**Calculated formation energy and maximum atomic spin moment of crystals that contain iron**

PBE calculations performed in SIESTA 5.4.2 provide the formation energy and maximum atomic spin moment of the 12 crystals that contain iron collected here. The mean atomic mass is included for reference. It is derived from the formula rather than from the calculations.

```
crystal              mean atomic mass (u)  formation energy (eV/atom)  max. spin moment of an atom (μB)
VFeNiSi (I-4m2)                        48                     −0.3756                              1.32
CrFeB (Fmmm)                           40                     −0.3214                              1.38
FePtGe2 (P2_1)                         99                     −0.0926                              1.92
Ga2Fe3Mo3C2 (P-4m2)                    62                      0.0400                              2.04
FeCoB (Ima2)                           42                     −0.3212                              2.12
Cd2Fe3Ni3C2 (P4mm)                     59                      0.0706                              2.19
FeIr2Sn3 (Cmmm)                       133                     −0.0207                              2.33
Fe3CoPt (P4mm)                         84                     −0.1327                              3.16
Fe2Ni2PdPt3 (Pmm2)                    115                     −0.1861                              3.21
ScIn3Fe2S8 (R-3m)                      54                     −0.7536                              3.33
MnFeNi2 (P4/mmm)                       57                     −0.0364                              3.38
TaFeSn2O6 (P4/mmm)                     57                     −1.7552                              3.61
```

The maximum atomic spin moment shows no systematic dependence on the mean atomic mass for these crystals. The largest maximum atomic spin moment in the table belongs to TaFeSn2O6 (3.61 μB), the smallest maximum atomic spin moment to VFeNiSi (1.32 μB).

These calculations say nothing about whether all of the crystals can be made, and some exist only on paper.